We calculate the density, mean nearest-neighbour distance, extinction coefficient at 589 nm and band gap of 15 crystals of three elements with r2SCAN+D3(BJ) in VASP 6.6.1 and collect the values in the table below.

```
crystal   structure  density (g/cm³)  mean nearest-neighbour distance (Å)  extinction coefficient at 589 nm  band gap (eV)
Al7InP8       P-3m1             3.50                                 2.50                              1.12            0.0
Al7InAs8      P-3m1             5.08                                 2.60                              2.90            0.0
Mg2ZnAs2       P3m1             4.49                                 2.59                              0.18            1.0
Bi2TeSe2       R-3m             7.58                                 2.94                              2.94            1.0
SiSbS3          R-3             3.52                                 2.26                              0.45            1.1
Hg4Se3S          Pm             8.30                                 2.46                              0.17            1.2
Hg4Se3S          Cm             8.29                                 2.46                              0.17            1.3
Hg4Se3S         P-1             8.30                                 2.46                              0.18            1.3
Hg4Se3S          Cc             8.36                                 2.47                              0.30            1.4
Zr2PtS6       P-31m             4.81                                 2.46                              1.47            1.5
ZnCN2          R-3m             4.17                                 1.46                              0.00            2.5
CdCN2          R-3m             4.81                                 1.51                              0.00            2.8
ScNbF8         Amm2             4.12                                 1.95                              0.00            4.6
NbInF8         Amm2             4.88                                 1.97                              0.00            4.7
NbAlF8         Amm2             3.51                                 1.76                              0.00            4.8
```

Al7InAs8 and Mg2ZnAs2 match closely in mean nearest-neighbour distance, 2.60 Å against 2.59 Å, but not in extinction coefficient at 589 nm, 2.90 against 0.18. In most pairs of crystals, the one with the larger mean nearest-neighbour distance also has the higher extinction coefficient at 589 nm. Mg2ZnAs2 breaks the pattern relative to Zr2PtS6. Its mean nearest-neighbour distance is larger (2.59 Å against 2.46 Å), and still its extinction coefficient at 589 nm is lower (0.18 against 1.47).